Ionisation energy, band gap and electron affinity of films with (11-20) faces that contain nitrogen

Each row gives ionisation energy, band gap and electron affinity for one of 11 films with (11-20) faces that contain nitrogen. The numbers were calculated with PBEsol, using GPAW.

| crystal | crystal structure | film | ionisation energy (eV) | band gap (eV) | electron affinity (eV) |
|---|---|---|---|---|---|
| GaAlN2(11-20) | P3m1 | 7.9 Å | 5.8 | 2.19 | 3.604 |
| Cd3Hg2Ge5N10(11-20) | – | 8 Å, Hg at the surface | 5.4 | 0.33 | 5.087 |
| In2AsN(11-20) | R3m | 7.7 Å | 4.8 | 0.34 | 4.502 |
| Y2AlInN4(11-20) | P3m1 | 5.4 Å | 3.9 | 0.93 | 2.946 |
| Al2B3AsN6(11-20) | – | 8 Å, As at the surface | 5.9 | 2.54 | 3.373 |
| NaSnN(11-20) | P6_3mc | 8.3 Å | 3.5 | 0.61 | 2.856 |
| AlBN2(11-20) | R3m | 7.1 Å | 4.9 | 1.99 | 2.882 |
| Ga2AsN(11-20) | P3m1 | 5.4 Å | 5.1 | 0.56 | 4.496 |
| AlWN2(11-20) | P3m1 | 5.9 Å | 3.9 | 0.33 | 3.566 |
| Ca2BrN(11-20) | R-3m | 3.7 Å | 2.9 | 1.11 | 1.840 |
| Sr2IN(11-20) | R-3m | 7.9 Å | 2.9 | 1.01 | 1.879 |

The largest electron affinity in the table belongs to Cd3Hg2Ge5N10(11-20), at 5.087 eV. The smallest belongs to Ca2BrN(11-20), at 1.840 eV. Crystals with a larger electron affinity mostly have a higher ionisation energy as well. An example against the trend: In2AsN(11-20) has an electron affinity of 4.502 eV, Al2B3AsN6(11-20) one of 3.373 eV. The ionisation energy of In2AsN(11-20) is 4.8 eV, which is lower than 5.9 eV for Al2B3AsN6(11-20). Averaged over the 3 crystals that contain arsenic, the electron affinity is 4.124 eV. For the rest it is 3.083 eV. The electron affinity of GaAlN2(11-20) (3.604 eV) is close to that of AlWN2(11-20) (3.566 eV). The ionisation energy, however, is 5.8 eV for GaAlN2(11-20) and 3.9 eV for AlWN2(11-20).